**Results for crystals of space group Cmm2: formation energy, density and volume per atom**

We calculated formation energy, density and volume per atom for 13 crystals of space group Cmm2. The runs used r2SCAN in the unnamed plane-wave code. Results are in the table. Mean atomic mass comes from the chemical formula, not from the calculations.

```
crystal      formation energy (eV/atom)  mean atomic mass (u)  density (g/cm³)  volume per atom (Å³)
Ga2In2Sb3P                        -0.23                  95.7              5.4                 29.49
GaIn3Sb2P2                        -0.26                  90.0              5.2                 28.67
AlGa3Sb2As2                       -0.33                  78.7              5.1                 25.82
BeCd3Se2S2                        -0.82                  71.0              5.0                 23.75
HfTiSiGe                          -0.46                  81.8              8.1                 16.75
TiVSiGe                           -0.34                  49.9              5.8                 14.32
Nb2MoO8                           -2.57                  37.3              4.4                 14.01
Y2Al3In3N8                        -0.95                  44.7              5.3                 13.98
Ta2MoO8                           -2.69                  53.3              6.4                 13.82
V2MoO8                            -2.29                  29.6              3.7                 13.13
Mn4Ni7Pt5                         -0.37                 100.4             12.9                 12.91
Mg2Bi3SbO12                       -1.52                  55.0              7.4                 12.33
Mg2BiSb3O12                       -1.81                  45.3              6.5                 11.58
```

Crystals with a larger volume per atom mostly have a higher formation energy as well. Nb2MoO8 and Mn4Ni7Pt5 do not fit. With 14.01 Å³ against 12.91 Å³, Nb2MoO8 has the larger volume per atom. Its formation energy, -2.57 eV/atom, is nonetheless lower than that of Mn4Ni7Pt5, -0.37 eV/atom. With 14.01 Å³ and 13.98 Å³, Nb2MoO8 and Y2Al3In3N8 match in volume per atom. In formation energy they differ, at -2.57 eV/atom and -0.95 eV/atom. The volume per atom neither rises nor falls all the way down the group: V2MoO8 13.13 Å³, Nb2MoO8 14.01 Å³, Ta2MoO8 13.82 Å³.